### Boron-doped crystals, calculated gap between filled and empty levels and maximum atomic spin moment

For 7 boron-doped crystals, gap between filled and empty levels and maximum atomic spin moment were calculated with HSE06@PBE using GPAW. The results are tabulated below. Structural relaxation preceded these calculations and was done with PBEsol.

| crystal | crystal structure | defect | gap between filled and empty levels (eV) | max. spin moment of an atom (μB) |
|---|---|---|---|---|
| Si3GeO8 | P-4 | B-doped, cell of 24 atoms | 1.98 | 0.27 |
| LaCO | C2/m | B-doped, cell of 24 atoms | 1.63 | 0.13 |
| LiC | Immm | B-doped, cell of 32 atoms | 2.03 | 0.14 |
| GeO2 | P3_121 | B-doped, cell of 27 atoms | 1.01 | 0.14 |
| CaSiO3 | P-1 | B-doped, cell of 30 atoms | 2.21 | 0.30 |
| SiO2 | P4_12_12 | B-doped, cell of 24 atoms | 0.93 | 0.14 |
| ZrHfSi2O8 | I-4m2 | B-doped, cell of 48 atoms | 0.92 | 0.13 |

Crystals with a larger gap between filled and empty levels mostly have a larger maximum atomic spin moment. One exception is B-doped LaCO compared with B-doped SiO2: its gap between filled and empty levels is larger (1.63 eV against 0.93 eV), but its maximum atomic spin moment is smaller (0.13 μB against 0.14 μB). The largest gap between filled and empty levels is found for B-doped CaSiO3 and the smallest gap between filled and empty levels for B-doped ZrHfSi2O8, at 2.21 eV and 0.92 eV.